Calculated electron affinity, minimum direct gap and ionisation energy for films that contain phosphorus

This page collects calculated electron affinity, minimum direct gap and ionisation energy for 11 films that contain phosphorus. The calculations used HSE06@PBE in GPAW 26.7.0. The geometries come from an earlier relaxation with PBE.

```
crystal           crystal structure                   film  electron affinity (eV)  minimum direct gap (eV)  ionisation energy (eV)
Al2GaP2N(100)                 I-4m2                  5.5 Å                    4.44                     1.30                   5.371
Ga4As3P(010)                     Cm                  8.0 Å                    3.69                     1.95                   5.434
AgP2(001)                    P2_1/c                 14.5 Å                    4.86                     0.88                   5.532
GaIn2P3(100)                  I-4m2                  6.1 Å                    4.43                     1.63                   5.607
Ga4In2AsP4N(100)                  –  8 Å, N at the surface                    4.03                     1.63                   5.654
GaInP2(11-20)                   R3m                  8.1 Å                    3.66                     2.13                   5.700
Ga3InP4(11-20)                 P3m1                  9.9 Å                    3.63                     2.30                   5.770
Al2AsP(11-20)                  P3m1                  6.0 Å                    4.20                     2.15                   5.996
Al2GaP3(100)                  I-4m2                  3.9 Å                    3.38                     3.08                   6.397
Al5P4N(100)                    Imm2                  3.7 Å                    3.52                     3.29                   6.430
LiPN2(110)                    I-42d                  4.8 Å                    2.33                     4.29                   6.623
```

The highest ionisation energy in the table belongs to LiPN2(110), at 6.623 eV. The lowest belongs to Al2GaP2N(100), at 5.371 eV. Where the minimum direct gap is larger, the ionisation energy is usually higher too. An example against the trend: Ga4As3P(010) has a minimum direct gap of 1.95 eV, GaIn2P3(100) one of 1.63 eV. The ionisation energy of Ga4As3P(010) is 5.434 eV, which is lower than 5.607 eV for GaIn2P3(100). 7 crystals in the table contain gallium. Their mean ionisation energy is 5.705 eV, compared with 6.145 eV for the remaining ones.